## Degree of spin polarisation near the Fermi level and net spin moment per atom for a set of crystals that contain iron

For 18 crystals that contain iron I computed degree of spin polarisation near the Fermi level and net spin moment per atom at the r2SCAN level in VASP. The table gives the values. All structures used here had first been relaxed with PBE. I did not calculate the mean atomic mass. It is taken from the formula of each crystal.

| crystal | degree of spin polarisation (%) | net moment per atom (μB) | mean atomic mass (u) |
|---|---|---|---|
| FePt3 (Cu3Au type) | 23.69 | 1.19 | 160.3 |
| FePt2Ir (Heusler) | 7.63 | 0.82 | 159.6 |
| GaFeNiPt (F-43m) | 48.77 | 0.88 | 94.8 |
| Fe3Ni3Pt2 (P-4m2) | 60.46 | 1.57 | 91.7 |
| FeAuSi2 (Pmn2_1) | 46.14 | 0.25 | 77.2 |
| FeCo2Ni4Pt (P4mm) | 60.29 | 1.23 | 75.4 |
| Fe3GeSn (R3m) | 33.35 | 1.41 | 71.8 |
| FeRu2Si (Heusler) | 72.82 | 1.02 | 71.5 |
| Fe5Co4Pt (P4/mmm) | 39.99 | 2.27 | 71.0 |
| CdFe4PbB4 (Cmmm) | 42.98 | 0.68 | 58.6 |
| FeCoNi2 (Pmm2) | 68.33 | 1.51 | 58.0 |
| Fe3Ni5 (Pmm2) | 68.90 | 1.51 | 57.6 |
| Fe3Co2Ni (P-3m1) | 75.86 | 2.24 | 57.3 |
| MnFe2Co (P4mm) | 22.44 | 2.52 | 56.4 |
| Fe4N (P-43m) | 42.98 | 2.05 | 47.5 |
| GaFe2B2 (Cmmm) | 12.81 | 0.61 | 40.6 |
| FeCoO3 (R-3) | 90.27 | 0.20 | 32.6 |
| Ca2NbFeO6 (Pmm2) | 53.15 | 0.47 | 32.5 |

In this table, knowing the mean atomic mass of a crystal tells me little about its degree of spin polarisation near the Fermi level. For the 6 crystals that contain nickel, the degree of spin polarisation near the Fermi level averages 63.77 %. For all other crystals in the table it averages 40.69 %. Of all the crystals, FeCoO3 has the highest degree of spin polarisation near the Fermi level, at 90.27 %, and FePt2Ir has the lowest, at 7.63 %.